### Density and Young's modulus across a set of crystals of three elements

Below are the density and Young's modulus of 12 crystals of three elements. All values were calculated with PET-MAD-S 1.6+D3(BJ) using UPET 0.3.1.

| crystal | density (g/cm³) | Young's modulus (GPa) |
|---|---|---|
| RbK5F6 (C2/m) | 2.9 | 51 |
| Al4N3F3 (C2) | 3.6 | 229 |
| Sc4GaN5 (R3m) | 3.9 | 135 |
| NbVO5 (Pmn2_1) | 4.1 | 108 |
| BaSr3F8 (Pm-3m) | 4.5 | 90 |
| AlGaTe2 (P3m1) | 4.8 | 40 |
| CaCdI4 (P2/m) | 4.9 | 21 |
| Sc5InN6 (C2/m) | 5.2 | 362 |
| SnSeS (P2/m) | 5.2 | 50 |
| In2SbP (P-4m2) | 5.4 | 63 |
| ZnIn2Se4 (Aem2) | 5.4 | 51 |
| Nb4As3P (C2) | 7.7 | 239 |

Across these crystals, the Young's modulus does not follow the density in any obvious direction. At the top end of the Young's modulus column is Sc5InN6 (362 GPa), and at the bottom end is CaCdI4 (21 GPa).